Table of lattice parameter a and minimum optical phonon frequency for crystals with the fluorite structure that contain silicon

Below are lattice parameter a and minimum optical phonon frequency for 6 crystals with the fluorite structure that contain silicon. Every value comes from SevenNet-l3i5 calculations done in SevenNet 0.13.0.

| crystal | a (Å) | min. optical phonon at Γ (cm⁻¹) |
|---|---|---|
| CoSi2 | 5.367 | 286.1 |
| NiSi2 | 5.435 | 262.8 |
| MnSi2 | 5.512 | 238.0 |
| RuSi2 | 5.688 | 115.6 |
| TiSi2 | 5.953 | 264.6 |
| SiGe2 | 6.180 | 32.8 |

On the whole, lattice parameter a and minimum optical phonon frequency move in opposite directions. Where the lattice parameter a is larger, the minimum optical phonon frequency is mostly lower. An exception is TiSi2 against MnSi2. Its lattice parameter a is larger (5.953 Å against 5.512 Å), yet its minimum optical phonon frequency is higher (264.6 cm⁻¹ against 238.0 cm⁻¹). Looking down the minimum optical phonon frequency column, the values run from 32.8 cm⁻¹ for SiGe2 to 286.1 cm⁻¹ for CoSi2.